Computed change in volume per atom and distance to the site's neighbours of point defects in crystals that contain gallium

We calculated the change in volume per atom and distance to the site's neighbours of 10 point defects in crystals that contain gallium. The method was PET-MAD-S 1.6, and the program was UPET. The results are in the table.

```
crystal	crystal structure	defect	change in volume (%)	mean distance to neighbours (Å)
Al5GaAs6	Pmm2	16.7% Se	1.6	2.5591
GaInSb2	R3m	6.25% Te	0.6	2.9071
RbGaSbH	P3m1	Bi-doped, cell of 36 atoms	0.5	2.7574
Ga2InN3	R3	8.33% O	0.5	2.1268
GaCuSe2	I-42d	Ge-doped, cell of 32 atoms	0.4	2.4630
GaAl3As4	Amm2	Si-doped, cell of 64 atoms	-0.2	2.4017
Ga3As2P	P3m1	Si-doped, cell of 36 atoms	-0.2	2.3688
AlGaIn4Sb6	Pm	Mg-doped, cell of 24 atoms	-0.4	2.7741
Ga2In2Sb3As	R3m	Zn-doped, cell of 32 atoms	-1.8	2.6000
Ga2SbAs	R3m	Si-doped, cell of 32 atoms	-2.0	2.3932
```

The distance to the site's neighbours was largest for GaInSb2 with 6.25% Te (2.9071 Å) and smallest for Ga2InN3 with 8.33% O (2.1268 Å). Distance to the site's neighbours and change in volume per atom showed no clear relation in this table. The distance to the site's neighbours was almost equal for Si-doped GaAl3As4 (2.4017 Å) and Si-doped Ga2SbAs (2.3932 Å). The change in volume per atom was not: -0.2 % and -2.0 %. The mean distance to the site's neighbours was 2.6864 Å for the 5 crystals that contain antimony. It was 2.3839 Å for all other crystals.